Calculated mean nearest-neighbour distance, Poisson's ratio and transverse speed of sound of crystals that contain oxygen

For 15 crystals that contain oxygen, mean nearest-neighbour distance, Poisson's ratio and transverse speed of sound were calculated with MACE-MPA-0, using MACE.

| crystal | mean nearest-neighbour distance (Å) | Poisson's ratio | transverse speed of sound (km/s) |
|---|---|---|---|
| Y2O3 (P2_1/m) | 2.2718 | 0.382 | 2.6 |
| MgTi4MnO8 (F-43m) | 2.0184 | 0.402 | 2.8 |
| Ba2BiAsO6 (Fm-3m) | 2.1594 | 0.301 | 2.8 |
| MgBe3O4 (I-42m) | 1.7114 | 0.266 | 5.7 |
| Li2NbFe3O8 (R-3m) | 2.0297 | 0.296 | 3.6 |
| TiO2 (P3_221) | 1.8275 | 0.300 | 2.7 |
| MgZn2Cd2O5 (C2/m) | 2.1494 | 0.332 | 2.9 |
| Ag6AsPO6 (R3) | 1.9732 | 0.387 | 1.5 |
| Li3SbO4 (Pmn2_1) | 1.9437 | 0.280 | 3.0 |
| BaGaBO4 (Pnma) | 1.6961 | 0.317 | 2.8 |
| AlNO4 (P3_221) | 1.4489 | 0.277 | 3.9 |
| Si2CO6 (C2) | 1.4957 | 0.196 | 4.9 |
| ZnCdGeO4 (Pmma) | 1.9762 | 0.331 | 3.0 |
| Mg2GeH2O5 (Imm2) | 1.5299 | 0.339 | 2.9 |
| TaGaO4 (I4_1/amd) | 1.8624 | 0.344 | 3.3 |

MgBe3O4 has the highest transverse speed of sound in the table, 5.7 km/s, and Ag6AsPO6 the lowest, 1.5 km/s. Where the transverse speed of sound is higher, the Poisson's ratio is usually lower. Compare TaGaO4 and TiO2: the transverse speed of sound is higher for TaGaO4 (3.3 km/s, against 2.7 km/s), but the Poisson's ratio is higher (0.344, against 0.300).